Bulk modulus and mean nearest-neighbour distance of crystals that contain lithium: calculated values

Using SIESTA 5.4.2 and vdW-DF-C09, we determined the bulk modulus and mean nearest-neighbour distance of 8 crystals that contain lithium. The table summarizes these results.

```
crystal               bulk modulus (GPa)  mean nearest-neighbour distance (Å)
LiZnN (half-Heusler)              161.80                                2.111
LiZnP (half-Heusler)               70.91                                2.475
Li2Se (antifluorite)               30.29                                2.600
Li3As (Fm-3m)                      42.85                                2.659
Li3Sb (Fm-3m)                      35.22                                2.836
LiMg2Zn (Heusler)                  51.49                                2.841
Li3Bi (Fm-3m)                      30.66                                2.909
LiLa (CsCl type)                   25.62                                3.300
```

Crystals with a larger mean nearest-neighbour distance mostly showed a lower bulk modulus. The comparison of LiMg2Zn with Li2Se ran counter to this: a mean nearest-neighbour distance of 2.841 Å against 2.600 Å came with a bulk modulus of 51.49 GPa against 30.29 GPa, so the bulk modulus of LiMg2Zn was higher. Replacing one element by the next heavier member of its group increased the mean nearest-neighbour distance at each step: Li3As 2.659 Å, Li3Sb 2.836 Å, Li3Bi 2.909 Å.